# Band gaps of crystals of space group Imm2 that contain gallium

This table holds calculated band gaps for 6 crystals of space group Imm2 that contain gallium. The method was LDA (VWN), and the program FLEUR. Before these calculations, the structures were relaxed with PBE, which is not the method used here. The column for mean atomic mass is obtained from the formula of each crystal and not from the calculations.

```
crystal,mean atomic mass (u),band gap (eV)
AlGaInN3,42,0.9
YAlGaN3,38,1.3
ScAlGaN3,31,1.5
SrGa2Sn2,93,0.0
SrAl2Ga2,56,0.0
AlGa2As3,65,0.5
```

A mean band gap of 1.2 eV is found for the 3 crystals that contain nitrogen, and one of 0.2 eV for the others. As a tendency, the crystals whose mean atomic mass is higher show a smaller band gap. An exception is found in AlGa2As3 and SrAl2Ga2: the mean atomic mass of AlGa2As3 is higher (65 u against 56 u), but its band gap of 0.5 eV is larger than the 0.0 eV of SrAl2Ga2. Measured band gaps are usually larger than those obtained with LDA (VWN).